### Calculated volume per atom and density of crystals of space group P-6m2

Runs with PBE in VASP give the volume per atom and density of 14 crystals of space group P-6m2 shown below. The atomic mass column needs no calculation. Each value derives from the formula.

| crystal | volume per atom (Å³) | mean atomic mass (u) | density (g/cm³) |
|---|---|---|---|
| TiGeO4 | 23.530 | 30.7 | 2.2 |
| KGeAsCl2 | 30.287 | 51.5 | 2.8 |
| Ba2Ti2Te3Se3 | 29.835 | 99.0 | 5.5 |
| YSbTe4 | 34.261 | 120.2 | 5.8 |
| La4N2O3 | 18.314 | 70.2 | 6.4 |
| Al2Ni7Si2 | 11.943 | 47.4 | 6.6 |
| LiGd2ZnIn2 | 23.976 | 102.7 | 7.1 |
| TaV2MoP4 | 14.334 | 62.8 | 7.3 |
| Cr2BiSb | 21.825 | 108.7 | 8.3 |
| TiTaAg2 | 17.586 | 111.1 | 10.5 |
| HfRuN2 | 11.025 | 76.9 | 11.6 |
| NbW4MoC6 | 10.686 | 83.0 | 12.9 |
| AlW6SiC4 | 12.352 | 100.5 | 13.5 |
| ZnAu3 | 17.235 | 164.1 | 15.8 |

The volume per atom ranges from 10.686 Å³ for NbW4MoC6 to 34.261 Å³ for YSbTe4. As a rule, where the density is higher, the volume per atom is smaller. Exceptions exist, among them TiTaAg2 and Al2Ni7Si2. The density of TiTaAg2 is higher (10.5 g/cm³ versus 6.6 g/cm³), while its volume per atom is larger (17.586 Å³ versus 11.943 Å³). Density is mean atomic mass over volume per atom. For TiTaAg2 the volume per atom is larger than for Al2Ni7Si2, but the mean atomic mass is also larger, 111.1 u against 47.4 u. That is why TiTaAg2 ends up denser. As a rule, PBE gives slightly larger volumes than experiment and hence slightly lower densities. Not every crystal here is known to be makeable. Calculations of this kind cannot settle that, and some of the structures exist only on paper.